**Maximum zone-centre phonon frequency without LO shift and Debye temperature in a set of crystals that contain sulfur**

For 10 crystals that contain sulfur the calculated maximum zone-centre phonon frequency without LO shift and Debye temperature are given below. The calculations used PBEsol and were run in GPAW 26.7.0.

```
crystal           structure  max. phonon at Γ, no LO shift (cm⁻¹)  elastic Debye temperature (K)
ZnSiS3                   Cc                                601.80                            343
CdAg2SiS4             I-42m                                498.17                            239
BaHfS3               I4/mcm                                441.34                            294
MgZnCdS3               P3m1                                369.10                            284
BaHfS3     cubic perovskite                                347.00                            325
InS                    Pnnm                                319.54                            230
HgS                wurtzite                                284.89                            163
Zn2HgTe2S              P3m1                                264.67                            191
GeSnTeS                 R3m                                194.41                            254
Pb2SeS               Pmn2_1                                179.07                            206
```

Broadly, a higher Debye temperature comes with a higher maximum zone-centre phonon frequency without LO shift in this table, although the pattern is not strict. For BaHfS3 (cubic perovskite) and CdAg2SiS4 the order is different: BaHfS3 (cubic perovskite) has the higher Debye temperature (325 K versus 239 K), while its maximum zone-centre phonon frequency without LO shift (347.00 cm⁻¹) is lower than that of CdAg2SiS4 (498.17 cm⁻¹).

GeSnTeS and InS form another exception: GeSnTeS has the higher Debye temperature (254 K against 230 K), yet its maximum zone-centre phonon frequency without LO shift, 194.41 cm⁻¹, is lower than the 319.54 cm⁻¹ of InS. Of all entries, ZnSiS3 shows the highest Debye temperature (343 K) and HgS the lowest (163 K).